Calculated work function and density of states near the Fermi level of films with (11-20) faces

The table lists the work function and density of states near the Fermi level of 9 films with (11-20) faces, as calculated with r2SCAN+rVV10 in VASP. The crystal structures had been relaxed with PBE before these calculations.

| crystal | crystal structure | film | work function (eV) | DOS within 0.2 eV of the Fermi level (states/eV per atom) |
|---|---|---|---|---|
| TiS(11-20) | WC type | 4.9 Å | 3.89 | 0.92 |
| CrN(11-20) | WC type | 9.4 Å | 4.69 | 0.86 |
| TiAs(11-20) | P6_3/mmc | 5.5 Å | 4.44 | 0.61 |
| Zr2CS(11-20) | P6_3/mmc | 6.8 Å | 3.34 | 0.52 |
| Al3Ni(11-20) | R-3m | 8.6 Å | 4.29 | 0.42 |
| MgRuN2(11-20) | R3m | 6.5 Å | 3.98 | 0.41 |
| CoPtO2(11-20) | R-3m | 7.1 Å | 4.68 | 0.40 |
| SrAu2(11-20) | P6/mmm | 9.6 Å | 3.53 | 0.31 |
| NbSiC2(11-20) | R3m | 9.6 Å | 4.01 | 0.27 |

Of all crystals in the table, NbSiC2(11-20) has the lowest density of states near the Fermi level (0.27 states/eV per atom) and TiS(11-20) the highest (0.92 states/eV per atom). The density of states near the Fermi level cannot be told from the work function here, since no clear relation between the two is found.